For 11 crystals that contain phosphorus, the density and Drude plasma energy listed here were obtained from calculations with r2SCAN, carried out in the unnamed code. Unlike the other columns, the mean atomic mass requires no calculation, being fixed by the formula.

| crystal | structure | density (g/cm³) | mean atomic mass (u) | Drude plasma energy (eV) |
|---|---|---|---|---|
| AlBPN | Pmm2 | 3.08 | 20.7 | 5.71 |
| TiP | NiAs type | 4.13 | 39.4 | 3.97 |
| LiCu2P2 | I4/mmm | 4.61 | 39.2 | 4.90 |
| ZrP2 | P6/mmm | 5.18 | 51.1 | 8.12 |
| CaRu2P2 | I4/mmm | 6.26 | 60.8 | 4.22 |
| YNi2P2 | I4/mmm | 6.40 | 53.6 | 4.21 |
| SrRh2P2 | I4/mmm | 6.40 | 71.1 | 4.38 |
| CaRh2P2 | I4/mmm | 6.57 | 61.6 | 2.97 |
| TaVMoP3 | P3m1 | 8.03 | 70.1 | 3.28 |
| Hf2PC | R3m | 8.56 | 100.0 | 3.58 |
| W2P3 | P-6m2 | 9.77 | 92.1 | 3.07 |

A tendency is apparent: the density is mostly lower in those crystals where the Drude plasma energy is higher. An exception is found in SrRh2P2 and TiP. The Drude plasma energy of SrRh2P2 is higher (4.38 eV against 3.97 eV), but its density, at 6.40 g/cm³, is higher than that of TiP, at 4.13 g/cm³. Of the crystals in the table, ZrP2 has the highest Drude plasma energy, at 8.12 eV, and CaRh2P2 the lowest, at 2.97 eV.